Crystals that contain iridium: mean nearest-neighbour distance and density

Calculations with PET-OMat-S in UPET give the mean nearest-neighbour distance and density shown here. The set holds 10 crystals that contain iridium. Mean atomic mass needs no calculation. The formula alone gives it.

```json
[
  {"crystal": "TiIrSb (half-Heusler)", "mean nearest-neighbour distance (Å)": 2.6724, "mean atomic mass (u)": 120.62, "density (g/cm³)": 10.2},
  {"crystal": "NiIr5 (P-6m2)", "mean nearest-neighbour distance (Å)": 2.6605, "mean atomic mass (u)": 169.97, "density (g/cm³)": 20.1},
  {"crystal": "Fe2CoPt2Ir3 (Pmm2)", "mean nearest-neighbour distance (Å)": 2.6377, "mean atomic mass (u)": 142.18, "density (g/cm³)": 17.2},
  {"crystal": "SrIrGe3 (I4mm)", "mean nearest-neighbour distance (Å)": 2.6366, "mean atomic mass (u)": 99.55, "density (g/cm³)": 7.9},
  {"crystal": "Ni2AgIr3 (P3m1)", "mean nearest-neighbour distance (Å)": 2.5889, "mean atomic mass (u)": 133.65, "density (g/cm³)": 15.9},
  {"crystal": "CoNiIr (P3m1)", "mean nearest-neighbour distance (Å)": 2.5190, "mean atomic mass (u)": 103.28, "density (g/cm³)": 13.8},
  {"crystal": "Co3Ir (P-6m2)", "mean nearest-neighbour distance (Å)": 2.4958, "mean atomic mass (u)": 92.25, "density (g/cm³)": 12.7},
  {"crystal": "Ni3PdIr2Si3 (Amm2)", "mean nearest-neighbour distance (Å)": 2.3315, "mean atomic mass (u)": 83.47, "density (g/cm³)": 11.1},
  {"crystal": "Hf2NbIrO8 (Cmm2)", "mean nearest-neighbour distance (Å)": 2.0339, "mean atomic mass (u)": 64.17, "density (g/cm³)": 8.7},
  {"crystal": "HfNbVIrO8 (Pmmm)", "mean nearest-neighbour distance (Å)": 2.0085, "mean atomic mass (u)": 53.55, "density (g/cm³)": 7.6}
]
```

Mean atomic mass and mean nearest-neighbour distance tend to move together. Where the mean atomic mass is higher, the mean nearest-neighbour distance is mostly larger. One exception is Fe2CoPt2Ir3 compared with TiIrSb. The mean atomic mass of Fe2CoPt2Ir3 is higher (142.18 u against 120.62 u). Its mean nearest-neighbour distance, 2.6377 Å, is still smaller than the 2.6724 Å of TiIrSb. These results say nothing about whether the crystals can all be made. Some are known only on paper.